## Calculated change in volume per atom and distance to the site's neighbours of point defects in crystals that contain tantalum

Listed below are 9 point defects in crystals that contain tantalum together with their change in volume per atom and distance to the site's neighbours, as calculated in the unnamed plane-wave code at the PBE level.

```
crystal    crystal structure                                           defect  change in volume (%)  mean distance to neighbours (Å)
TaNb3Sb4                  Cm                       Zr-doped, cell of 32 atoms                 0.781                            2.868
TaWO4                P-42_1m                       Cl-doped, cell of 24 atoms                 3.811                            2.422
TaNb6C7                 R-3m                                         5.56% Bi                 2.149                            2.373
TaMoN2                 P-3m1                                          12.5% P                 6.642                            2.364
Ta2Nb3C5                R-3m                       Zr-doped, cell of 40 atoms                 0.661                            2.287
TaNb2N3                 Amm2                                            20% W                -0.483                            2.206
Ta2VN3                    P3                                           25% Ti                -1.946                            2.148
Ta2CN                   P3m1  11.1% O, −3% biaxial strain in the (0001) plane                 0.247                            2.144
Lu2TaNbO8                 P2                        N-doped, cell of 24 atoms                 0.038                            2.003
```

As a general trend, a crystal with a larger change in volume per atom tends to have a larger distance to the site's neighbours too. One case running against this is TaMoN2 with 12.5% P, whose change in volume per atom (6.642 %) exceeds that of Zr-doped TaNb3Sb4 (0.781 %) while its distance to the site's neighbours (2.364 Å) is smaller than that of Zr-doped TaNb3Sb4 (2.868 Å).

Compare also Ta2CN with 11.1% O with TaNb2N3 with 20% W. Of the two, Ta2CN with 11.1% O has the larger change in volume per atom, 0.247 % as opposed to -0.483 %, and yet the smaller distance to the site's neighbours, 2.144 Å as opposed to 2.206 Å. The largest distance to the site's neighbours in the table belongs to Zr-doped TaNb3Sb4, at 2.868 Å, and the smallest to N-doped Lu2TaNbO8, at 2.003 Å.